# Computed lattice parameter b and lattice parameter a of crystals of space group Amm2 that contain selenium

Below are 6 crystals of space group Amm2 that contain selenium with their lattice parameter b and lattice parameter a. All values are calculated: r2SCAN+rVV10, run in VASP.

```
crystal,b (Å),a (Å)
Y3BiSe2O4,5.412,5.4076
SnPbSe2,4.271,4.3246
Pb2SeS,4.213,4.3584
SnPbSeS,4.201,4.2499
Sn2SeS,4.171,4.1547
Ge2SeS,3.934,3.9327
```

Of all entries, Y3BiSe2O4 has the largest lattice parameter a (5.4076 Å) and Ge2SeS the smallest (3.9327 Å). Crystals with a larger lattice parameter b mostly have a larger lattice parameter a too. Compare SnPbSe2 and Pb2SeS. The lattice parameter b of SnPbSe2 is larger (4.271 Å against 4.213 Å), but its lattice parameter a, 4.3246 Å, is smaller than that of Pb2SeS, 4.3584 Å. Along the group series Ge2SeS 3.9327 Å, Sn2SeS 4.1547 Å, Pb2SeS 4.3584 Å, the lattice parameter a grows without a break.